## Point defects in crystals that contain nickel: density of states near the Fermi level and maximum atomic spin moment

The table lists density of states near the Fermi level and maximum atomic spin moment for 15 point defects in crystals that contain nickel, calculated at the LDA level with SIESTA 5.4.2. Geometries come from an earlier relaxation with PBEsol.

| crystal | crystal structure | defect | DOS within 0.4 eV of the Fermi level (states/eV per atom) | max. spin moment of an atom (μB) |
|---|---|---|---|---|
| Mn2NiAuSb2 | R3m | Mn vacancy (4-fold site), cell of 23 atoms | 0.3 | 3.94 |
| CoNiPd | P3m1 | 11.1% Mn | 1.2 | 3.08 |
| FeNi3 | Cu3Au type | 25% Ti | 0.9 | 2.90 |
| FeCoNiPt | Pmmm | 12.5% Pd | 0.9 | 2.89 |
| FeNi6Pt | P4/mmm | Ni vacancy (next to 8 Ni and 4 Pt), cell of 31 atoms | 1.2 | 2.78 |
| Cr3NiSb4 | P-3m1 | 25% As | 0.7 | 2.74 |
| Fe4CoNiPt2 | Cm | 25% Ag | 0.9 | 2.71 |
| Cr2NiO4 | spinel | Au-doped, cell of 28 atoms | 0.5 | 2.60 |
| Fe3Ni2 | P4/mmm | 8.33% Co | 1.0 | 2.57 |
| FeCo2Ni | P4/mmm | 25% Cu | 1.2 | 2.56 |
| FeNiB2 | I-4m2 | 10% Cu | 0.6 | 0.97 |
| Co3NiB2 | Cmmm | 16.7% Pt | 1.1 | 0.75 |
| Ni2Pt | P-3m1 | 5.56% Ag, −3% biaxial strain in the (0001) plane | 1.4 | 0.69 |
| Co2NiS4 | spinel | Ni-on-S antisite, cell of 28 atoms | 0.7 | 0.08 |
| Al4Co2NiIr | Pmmm | 12.5% Cu | 0.4 | 0.00 |

Extremes of maximum atomic spin moment: the Mn vacancy in Mn2NiAuSb2 at 3.94 μB and Al4Co2NiIr with 12.5% Cu at 0.00 μB. Here the maximum atomic spin moment does not follow the density of states near the Fermi level in any evident way.